### Substitution energy, density of states near the Fermi level and change in volume per atom for a set of niobium-doped crystals

The substitution energy, density of states near the Fermi level and change in volume per atom in this table were calculated for 13 niobium-doped crystals with r2SCAN. The calculations were run in the unnamed plane-wave code.

| crystal | crystal structure | defect | substitution energy (eV) | DOS within 0.4 eV of the Fermi level (states/eV per atom) | change in volume (%) |
|---|---|---|---|---|---|
| ZrHfSn | P-62m | Nb-doped, cell of 27 atoms | 0.395 | 0.50 | -0.6 |
| Ta4Ru3W | I4/mmm | Nb-doped, cell of 32 atoms | 0.227 | 0.81 | 0.0 |
| TaWMo | I4mm | Nb-doped, cell of 27 atoms | 0.201 | 0.41 | 0.1 |
| TiTa3C3 | R3m | Nb-doped, cell of 28 atoms | 0.049 | 0.38 | 0.1 |
| MoN | Amm2 | Nb-doped, −3% biaxial strain in the (10-10) plane, cell of 32 atoms | -1.735 | 0.50 | 0.3 |
| TiPd3 | P6_3/mmc | Nb-doped, cell of 48 atoms | 1.056 | 0.50 | 0.3 |
| TiTaSi4 | F222 | Nb-doped, cell of 36 atoms | 0.186 | 0.27 | 0.4 |
| RuMo | WC type | Nb-doped, cell of 36 atoms | -0.084 | 0.91 | 0.4 |
| Ir | fcc | Nb-doped, cell of 36 atoms | -2.211 | 0.88 | 0.5 |
| IrWO5 | Amm2 | Nb-doped, cell of 28 atoms | -2.035 | 0.24 | 0.7 |
| HfTi3C2N2 | Pm | Nb-doped, cell of 32 atoms | 1.056 | 0.31 | 0.8 |
| V5Mo | P-3m1 | Nb-doped, cell of 36 atoms | 0.305 | 1.34 | 1.0 |
| V3Si | Pm-3n | Nb-doped, cell of 32 atoms | 0.376 | 1.14 | 1.2 |

Among the 4 crystals that contain titanium, the substitution energy averages 0.587 eV, while the others average -0.507 eV. The density of states near the Fermi level does not follow the substitution energy in any clear way here.